Calculated minimum direct gap, formation energy and mean nearest-neighbour distance of crystals that contain zinc

Here we collect calculated minimum direct gap, formation energy and mean nearest-neighbour distance for 10 crystals that contain zinc. The calculations used optB88-vdW and were run in CP2K 2026.2. Keep in mind that the mean atomic mass is taken from the formula and is not an outcome of the calculations.

```
crystal     structure  minimum direct gap (eV)  formation energy (eV/atom)  mean nearest-neighbour distance (Å)  mean atomic mass (u)
Zn3CdTe4         P3m1                    0.666                     -0.4439                                2.716                   102
Zn3HgTe4         P3m1                    0.198                     -0.3508                                2.718                   113
ZnHgPb6Se8       P2/m                    0.643                     -0.5242                                2.813                   134
ScZnAsSe          R3m                    1.624                     -0.8335                                2.527                    66
ZnPbS2          P-6m2                    0.561                     -0.6016                                2.502                    84
ZnHgPb6Te8       P2/m                    0.443                     -0.3600                                2.996                   158
ZnHgPb6S8        P2/m                    0.944                     -0.6674                                2.690                   110
Zn3CdSeS3        P3m1                    1.162                     -0.8520                                2.395                    60
ZnPbS2            R3m                    1.625                     -0.6623                                2.497                    84
ZnCdTeSe          R3m                    0.534                     -0.5513                                2.596                    96
```

Crystals with a larger minimum direct gap mostly have a lower formation energy, though this is a tendency and not a strict rule. The trend does not hold for Zn3CdTe4 and ZnPbS2 (P-6m2). The minimum direct gap is 0.666 eV for Zn3CdTe4 and 0.561 eV for ZnPbS2 (P-6m2), while the formation energy is -0.4439 eV/atom and -0.6016 eV/atom respectively, so the formation energy of Zn3CdTe4 is higher. ZnPbS2 (R3m) is a further exception. Its minimum direct gap is larger than that of Zn3CdSeS3 (1.625 eV against 1.162 eV), yet its formation energy is higher than that of Zn3CdSeS3 (-0.6623 eV/atom against -0.8520 eV/atom). The series ZnHgPb6S8 0.944 eV, ZnHgPb6Se8 0.643 eV, ZnHgPb6Te8 0.443 eV replaces one element by the next one down its group each time. The minimum direct gap goes down at each step.